Computed maximum atomic spin moment and gap between filled and empty levels for a set of point defects in crystals that contain oxygen

The following table summarises calculated maximum atomic spin moment and gap between filled and empty levels for 11 point defects in crystals that contain oxygen, obtained with PBE+D3(BJ) in VASP.

| crystal | crystal structure | defect | max. spin moment of an atom (μB) | gap between filled and empty levels (eV) |
|---|---|---|---|---|
| MgSiO3 | R3c | Si vacancy, cell of 39 atoms | 0.400 | 0.0 |
| AlInO3 | R3m | 4.76% N | 0.328 | 0.0 |
| CdH2O2 | P-3m1 | 25% Ag | 0.445 | 0.0 |
| CaH2O2 | P-3m1 | N-doped, cell of 30 atoms | 0.563 | 0.0 |
| Mg3H4O5 | P-3m1 | H vacancy (site 1 of 2), cell of 47 atoms | 0.512 | 0.0 |
| ZnPb3O4 | P4mm | 16.7% In | 0.262 | 0.1 |
| SiO2 | I4/mcm | B-doped, cell of 24 atoms | 0.183 | 0.2 |
| SnP2O6 | R3 | 25% Si | 0.132 | 0.2 |
| ZrO2 | CdI2 type | 8.33% N | 0.494 | 0.4 |
| V2O5 | Pmmn | 12.5% Sn | 0.703 | 0.4 |
| CrO3 | Ama2 | Nb-doped, cell of 32 atoms | 0.535 | 0.7 |

At 0.703 μB, the maximum atomic spin moment of V2O5 with 12.5% Sn is largest among these crystals, and at 0.132 μB, that of SnP2O6 with 25% Si is smallest. Comparing the gap between filled and empty levels with the maximum atomic spin moment across the table reveals no clear trend.